# Density and mean nearest-neighbour distance of crystals of space group P3m1

For 18 crystals of space group P3m1 we calculated the density and mean nearest-neighbour distance with MACE-MPA-0, using MACE 0.3.16. The results are collected in the table below. It should be borne in mind that the mean atomic mass is determined by the formula and not by the calculations.

| crystal | mean atomic mass (u) | density (g/cm³) | mean nearest-neighbour distance (Å) |
|---|---|---|---|
| Ni2Pt2MoSi4 | 79.54 | 8.750 | 2.3822 |
| Ti2Si3C5 | 24.00 | 3.422 | 1.9387 |
| AlNiCu2 | 53.19 | 7.162 | 2.4897 |
| TiWCN | 64.43 | 10.599 | 2.1650 |
| Ta4GeSnC4 | 96.32 | 10.231 | 2.1379 |
| Co6Ni5Rh | 62.50 | 9.173 | 2.4732 |
| AlIn2B5N8 | 26.42 | 5.087 | 1.6553 |
| LaCeO3 | 65.41 | 6.832 | 2.4110 |
| Si4Ge2SnC | 48.54 | 3.938 | 2.3259 |
| Ti2NbSiC4 | 33.10 | 4.273 | 2.0059 |
| AlBSbN | 43.39 | 4.858 | 1.8369 |
| Ge3Sn7Pb2 | 121.94 | 6.020 | 2.7332 |
| InAuSb2 | 138.83 | 7.015 | 2.7565 |
| YZr2V | 80.57 | 5.896 | 2.9569 |
| Al3NiPt4 | 114.99 | 13.078 | 2.5290 |
| In3BN4 | 51.41 | 6.221 | 1.9497 |
| Cu2SeO | 55.52 | 6.051 | 2.0510 |
| HgCdSe2 | 117.74 | 6.370 | 2.7067 |

Crystals with a larger mean nearest-neighbour distance generally have a higher mean atomic mass as well. AlNiCu2 and Ta4GeSnC4 depart from this pattern: with 2.4897 Å against 2.1379 Å, AlNiCu2 has the larger mean nearest-neighbour distance, yet its mean atomic mass of 53.19 u is lower than the 96.32 u found for Ta4GeSnC4. Si4Ge2SnC and Cu2SeO likewise run against the trend, since Si4Ge2SnC has the larger mean nearest-neighbour distance (2.3259 Å against 2.0510 Å) but a lower mean atomic mass (48.54 u against 55.52 u). AlNiCu2 and Al3NiPt4 are almost indistinguishable in mean nearest-neighbour distance (2.4897 Å against 2.5290 Å), yet their mean atomic mass differs substantially, being 53.19 u for AlNiCu2 and 114.99 u for Al3NiPt4. At 2.9569 Å, the mean nearest-neighbour distance of YZr2V is the largest in the set. The smallest value, 1.6553 Å, belongs to AlIn2B5N8.